# Sheets that contain sulfur: minimum direct gap and electron affinity

Using GPAW with PBE+D3(BJ), we obtained the minimum direct gap and electron affinity of 10 sheets that contain sulfur, listed in the table below.

```
crystal,form,minimum direct gap (eV),electron affinity (eV)
ZrHfSe3S,2 layers,0.5,5.2
Zr2Hf3S10,single layer,1.1,5.2
Hf4Se3S5,3 layers,0.7,5.2
HfTiS4,2 layers,0.3,5.7
Li3AlGa2S6,single layer,2.8,4.2
ZrSeS,"turned 180°, S over S",1.2,5.2
WS3,3 layers,1.0,4.8
ReSeS,single layer,1.4,3.9
BiSbS2I2,2 layers,1.6,4.3
Bi2S3,"parallel, S over a deeper S",0.8,5.1
```

As the minimum direct gap grows, the electron affinity tends to fall, though not in every case. An exception appears between ZrSeS (minimum direct gap 1.2 eV, electron affinity 5.2 eV) and Bi2S3 (minimum direct gap 0.8 eV, electron affinity 5.1 eV). The minimum direct gap is larger for ZrSeS, but its electron affinity is larger. Crystals that contain hafnium (4 in the table) reach a mean electron affinity of 5.3 eV, compared with 4.6 eV for the rest.